### Results for sheets that contain sulfur, minimum direct gap and electron affinity

Calculated minimum direct gap and electron affinity are given for 9 sheets that contain sulfur. The calculations were done with HSE06+D3(BJ) in VASP. Relaxation of the structures was done beforehand, with PBE+D3(BJ).

```
crystal                           form  minimum direct gap (eV)  electron affinity (eV)
GaS       turned 180°, S over a hollow                     3.12                     3.6
Al2SeS                    single layer                     3.52                     3.7
Sb4Se3S3                      2 layers                     1.66                     4.0
InS                           4 layers                     1.91                     4.4
SnS2       parallel, S over a deeper S                     2.60                     5.0
Bi2Se2S            parallel, Se over S                     0.97                     5.0
BiSbS3                        2 layers                     1.07                     5.0
SnSeS                     single layer                     1.82                     5.0
Bi2S3              parallel, S over Bi                     1.42                     5.1
```

When the crystals are compared, a larger electron affinity is usually matched by a smaller minimum direct gap. Against this tendency, the minimum direct gap of SnS2 (2.60 eV) is larger than that of Sb4Se3S3 (1.66 eV), although SnS2 has a larger electron affinity (5.0 eV against 4.0 eV). The tendency is likewise broken by Bi2S3 and Bi2Se2S. For Bi2S3, an electron affinity of 5.1 eV is obtained. For Bi2Se2S, 5.0 eV is obtained. So Bi2S3 has the larger electron affinity. Its minimum direct gap of 1.42 eV is still larger than that of Bi2Se2S (0.97 eV). Averaged over the 3 crystals that contain bismuth, the electron affinity is 5.0 eV. Averaged over the others, it is 4.3 eV. Of all entries, the electron affinity of Bi2S3 is largest (5.1 eV). That of GaS is smallest (3.6 eV).